This page collects calculated elastic constant C33, longitudinal speed of sound, volume per atom and elastic constant C44 for 20 crystals that contain platinum. The calculations were carried out in UPET 0.3.1 at the PET-OMat-S level.

| crystal | structure | C33 (GPa) | longitudinal speed of sound (km/s) | volume per atom (Å³) | C44 (GPa) |
|---|---|---|---|---|---|
| PdPtGe | I-4m2 | 172.24 | 4.1 | 17.00 | 44.85 |
| Al4Pt3Ir | R3 | 286.50 | 4.8 | 14.66 | 75.78 |
| Al4CuPt3 | R3 | 232.35 | 4.8 | 14.59 | 54.97 |
| CoPt3Si8 | R-3m | 204.14 | 4.8 | 15.44 | 12.65 |
| Al5Ni4Pt | P4/mmm | 202.30 | 5.7 | 12.56 | 105.71 |
| MnNiPt | P3m1 | 267.88 | 4.1 | 13.62 | 45.78 |
| PdPtSn2 | P-3m1 | 202.70 | 3.8 | 20.79 | 50.57 |
| Al3Ni3CuPt | P4mm | 187.22 | 5.3 | 12.45 | 109.85 |
| Fe6PtGe | P4/mmm | 138.45 | 4.4 | 12.46 | 91.03 |
| Al2CuPt | P4mm | 165.68 | 4.3 | 14.56 | 13.64 |
| CoNi2Pt3 | P4/mmm | 253.15 | 4.5 | 13.36 | 110.33 |
| YCdPt | I4mm | 119.18 | 3.5 | 21.49 | 24.70 |
| Ga2Cu2Pt | R3m | 200.82 | 3.8 | 14.42 | 28.18 |
| Al9Ni2Pt | P4/mmm | 194.52 | 5.5 | 14.35 | 21.75 |
| PtBi | NiAs type | 198.34 | 3.2 | 23.60 | 27.05 |
| ZnAgPt2 | P4/mmm | 184.65 | 3.9 | 15.58 | 63.79 |
| Al2Ni2PtRu | P4mm | 196.13 | 5.2 | 12.93 | 128.63 |
| FeNi2Pt | P-3m1 | 315.22 | 4.9 | 12.54 | 57.67 |
| MnFe2CoPt2 | P4/mmm | 236.55 | 4.6 | 13.47 | 90.55 |
| AlCo2Pt | I4/mmm | 165.65 | 4.7 | 12.77 | 88.84 |

The highest elastic constant C44 in the table is found for Al2Ni2PtRu (128.63 GPa), the lowest for CoPt3Si8 (12.65 GPa). Crystals with a larger volume per atom tend to have a lower elastic constant C44. PdPtSn2 and Al2CuPt go against this. Although the volume per atom of PdPtSn2 (20.79 Å³) is larger than that of Al2CuPt (14.56 Å³), a higher elastic constant C44 is obtained for PdPtSn2: 50.57 GPa against 13.64 GPa. For ZnAgPt2 and Al9Ni2Pt, too, the tendency does not hold. The volume per atom of ZnAgPt2 is larger (15.58 Å³ against 14.35 Å³), but an elastic constant C44 of 63.79 GPa is calculated for ZnAgPt2, which is higher than the 21.75 GPa obtained for Al9Ni2Pt. A mean elastic constant C44 of 82.82 GPa is found for the 7 crystals that contain nickel, compared with 51.28 GPa for the rest.

Whether every one of these crystals can actually be made is not shown by such calculations, and some are known only on paper.